This table holds density of states near the Fermi level, formation energy and mean nearest-neighbour distance for 8 crystals that contain sulfur. The values come from rev-vdW-DF2 calculations in VASP.

```json
[
  {"crystal": "GeTe3S", "structure": "Cm", "DOS within 0.2 eV of the Fermi level (states/eV per atom)": 0.29, "formation energy (eV/atom)": -0.008, "mean nearest-neighbour distance (Å)": 2.723},
  {"crystal": "CdPbS2", "structure": "Cm", "DOS within 0.2 eV of the Fermi level (states/eV per atom)": 0.07, "formation energy (eV/atom)": -0.497, "mean nearest-neighbour distance (Å)": 2.689},
  {"crystal": "PtWTe2S2", "structure": "P3m1", "DOS within 0.2 eV of the Fermi level (states/eV per atom)": 0.51, "formation energy (eV/atom)": -0.309, "mean nearest-neighbour distance (Å)": 2.579},
  {"crystal": "NbSeS", "structure": "P-3m1", "DOS within 0.2 eV of the Fermi level (states/eV per atom)": 0.91, "formation energy (eV/atom)": -1.047, "mean nearest-neighbour distance (Å)": 2.519},
  {"crystal": "TaSeS", "structure": "R3m", "DOS within 0.2 eV of the Fermi level (states/eV per atom)": 0.78, "formation energy (eV/atom)": -1.002, "mean nearest-neighbour distance (Å)": 2.519},
  {"crystal": "TaCrSe2S2", "structure": "P3m1", "DOS within 0.2 eV of the Fermi level (states/eV per atom)": 0.51, "formation energy (eV/atom)": -0.782, "mean nearest-neighbour distance (Å)": 2.436},
  {"crystal": "VSbS3", "structure": "P3m1", "DOS within 0.2 eV of the Fermi level (states/eV per atom)": 0.29, "formation energy (eV/atom)": -0.517, "mean nearest-neighbour distance (Å)": 2.420},
  {"crystal": "CdCu3S4", "structure": "P4mm", "DOS within 0.2 eV of the Fermi level (states/eV per atom)": 0.34, "formation energy (eV/atom)": -0.115, "mean nearest-neighbour distance (Å)": 2.352}
]
```

The highest density of states near the Fermi level belongs to NbSeS, the lowest to CdPbS2. Density of states near the Fermi level and formation energy mostly move in opposite directions here. One exception: PtWTe2S2 has a higher density of states near the Fermi level than VSbS3 (0.51 states/eV per atom against 0.29 states/eV per atom), while its formation energy is higher (-0.309 eV/atom against -0.517 eV/atom).